A survey of elastic constant C12 and maximum zone-centre phonon frequency without LO shift in crystals that contain tin

Calculations with optB88-vdW in CP2K 2026.2 supplied the elastic constant C12 and maximum zone-centre phonon frequency without LO shift for the 13 crystals that contain tin listed here.

```
crystal             C12 (GPa)  max. phonon at Γ, no LO shift (cm⁻¹)
HfSnSe4 (P-3m1)          26.2                                245.49
Sn3Se5S (P3m1)           27.1                                284.80
SnSe2 (CdI2 type)        26.0                                225.99
InSnPBr (R3m)            17.4                                194.72
SnBiSbTe4 (R3m)          17.0                                151.03
SiSn (zinc blende)       33.6                                334.27
HfSnS4 (P-3m1)           30.2                                341.68
GeSnN2 (R-3m)            82.6                                423.11
GeSn2Te2Se (P-3m1)       18.3                                148.19
SnPbTeS (P4/mmm)         41.9                                 91.70
ReSnS4 (P-6m2)           81.7                                390.20
WSnSe2S2 (P3m1)          33.0                                331.54
SnSeS (P3m1)             29.1                                287.29
```

Read row by row, the table suggests that the maximum zone-centre phonon frequency without LO shift mostly follows the elastic constant C12 upward. One departure from the rule concerns SnPbTeS and HfSnSe4. Although SnPbTeS has the higher elastic constant C12 (41.9 GPa, compared with 26.2 GPa), its maximum zone-centre phonon frequency without LO shift of 91.70 cm⁻¹ is lower than the 245.49 cm⁻¹ of HfSnSe4.